## Computed band gap and ionisation energy for a set of films with (11-20) faces

The following data cover 8 films with (11-20) faces. For each crystal they give the band gap and ionisation energy, calculated with LDA in PySCF. All calculations start from structures that had been relaxed with r2SCAN.

```
crystal	crystal structure	film	band gap (eV)	ionisation energy (eV)
KInS2(11-20)	R-3m	7.8 Å	2.2	5.274
Cd2TeSe(11-20)	P3m1	6.7 Å	1.6	5.811
KBiS2(11-20)	R-3m	6.1 Å	0.7	4.391
GeTe(11-20)	R3m	10.4 Å	0.6	5.135
PdTeSe(11-20)	P3m1	3.9 Å	0.5	4.783
In4CdSb4S(11-20)	R3m	6.8 Å	0.5	4.957
Ba2TlPCl2(11-20)	P-6m2	4.4 Å	0.4	3.240
InBiTe2(11-20)	R-3m	9.0 Å	0.3	4.418
```

The data show a tendency for the band gap and the ionisation energy to move together. A crystal with a larger band gap mostly has a higher ionisation energy. One exception concerns KBiS2(11-20) and In4CdSb4S(11-20). Of the two, KBiS2(11-20) has the larger band gap, at 0.7 eV compared with 0.5 eV. Its ionisation energy of 4.391 eV is nevertheless lower than the 4.957 eV found for In4CdSb4S(11-20). Across the table, the band gap is largest for KInS2(11-20) and smallest for InBiTe2(11-20). The two values are 2.2 eV and 0.3 eV.